Films with (100) faces that contain arsenic: calculated minimum direct gap, electron affinity and ionisation energy

The table below lists the minimum direct gap, electron affinity and ionisation energy of 6 films with (100) faces that contain arsenic, all calculated with LAK in VASP 6.6.1. Before these calculations, all structures were relaxed with PBE.

| crystal | crystal structure | film | minimum direct gap (eV) | electron affinity (eV) | ionisation energy (eV) |
|---|---|---|---|---|---|
| AlGa2As3(100) | I-4m2 | 6.1 Å | 1.175 | 4.66 | 5.421 |
| Ga2In3As5(100) | I-4m2 | 6.4 Å | 1.109 | 4.40 | 5.121 |
| In5Sb3As2(100) | I-4m2 | 6.9 Å | 0.776 | 4.27 | 4.795 |
| Al2GaAs2P(100) | Imm2 | 8.0 Å | 2.035 | 3.96 | 5.735 |
| In3Sb2As(100) | I-4m2 | 9.2 Å | 0.903 | 3.91 | 4.810 |
| In3AsP2(100) | I-4m2 | 8.5 Å | 1.551 | 3.88 | 5.435 |

The electron affinity spans a range from 3.88 eV for In3AsP2(100) to 4.66 eV for AlGa2As3(100). Knowing the electron affinity of a crystal here tells us little about its ionisation energy, since the two do not appear to be related in any clear way. Averaged over the 3 crystals that contain gallium, the electron affinity is 4.34 eV, compared with 4.02 eV for the remaining ones.